**Net spin moments per atom of crystals of space group P4/mmm that contain rhodium**

The table lists the net spin moments per atom of 8 crystals of space group P4/mmm that contain rhodium, calculated with PBEsol in Quantum ESPRESSO. The calculations do not provide the mean atomic mass. It is obtained from the formula of each crystal.

\begin{tabular}{lrr}
\hline
crystal & mean atomic mass (u) & net moment per atom (μB) \\
\hline
AuRh & 150 & 0.13 \\
Hf2VRh & 128 & 0.44 \\
MnFeRh2 & 79 & 0.00 \\
Rh2Pb2O5 & 78 & 0.18 \\
Mn2GaRh & 71 & 1.88 \\
Ti4CoNiRh2 & 64 & 0.14 \\
Al2CoRh & 54 & 0.04 \\
Al4CoNiRh2 & 54 & 0.02 \\
\hline
\end{tabular}

Of all crystals listed, Mn2GaRh has the largest net spin moment per atom (1.88 μB), while MnFeRh2 has the smallest net spin moment per atom (0.00 μB). In this table, the net spin moment per atom and the mean atomic mass show no clear relation.